For 7 films that contain manganese, the table gives net spin moment per atom and work function as calculated with PBEsol in CP2K. Before these calculations, all structures had been relaxed with PBE.

```
crystal         crystal structure    film  net moment per atom (μB)  work function (eV)
MnFeO2(001)              I4_1/amd   4.5 Å                     2.166                3.63
Mn2ZnNi(110)               P4/mmm   4.1 Å                     2.111                4.14
MnCrTe2(11-20)                R3m   6.6 Å                     2.084                4.76
TaMnSi4(100)                 C2/m  11.7 Å                     0.216                4.79
MnGa(110)                  P4/mmm  13.4 Å                     1.431                4.79
Mn2WB4(010)                  Immm   7.7 Å                     0.602                5.08
MnPt3(111)             Cu3Au type   9.1 Å                     1.111                5.25
```

Of all entries, MnFeO2(001) has the largest net spin moment per atom (2.166 μB) and TaMnSi4(100) the smallest (0.216 μB). Crystals with a larger net spin moment per atom mostly have a smaller work function. One exception is MnPt3(111). Its net spin moment per atom is larger than that of TaMnSi4(100), 1.111 μB against 0.216 μB, but its work function is larger, 5.25 eV against 4.79 eV.